### Crystals of space group I4/mmm that contain sulfur: volumes per atom

For 10 crystals of space group I4/mmm that contain sulfur, the volumes per atom were obtained from PBEsol calculations carried out with Quantum ESPRESSO, and the results are collected in the following table. The mean atomic mass is obtained from the formula, not from the computational results.

```
crystal	volume per atom (Å³)	mean atomic mass (u)
Sr2PtS2O2	17.6	66.6
Mn2TlS2	17.2	75.7
Pb5SeS4	26.2	124.3
Zr2Pb3S7	24.4	85.7
In5Te3S2	26.4	102.1
Sn4PbS5	24.0	84.2
Bi2SO2	17.4	96.4
Pb4TeSe2S	29.0	143.3
SrCu2S2	17.1	55.8
Sr2Fe2S2OF2	15.4	45.0
```

A larger volume per atom is usually accompanied by a higher mean atomic mass in this table. Not every pair follows the trend. Sn4PbS5, whose volume per atom is larger than that of Bi2SO2 (24.0 Å³ versus 17.4 Å³), has a mean atomic mass of 84.2 u, which is lower than the 96.4 u found for Bi2SO2. The 4 crystals that contain lead have a mean volume per atom of 25.9 Å³, compared with 18.5 Å³ for the others.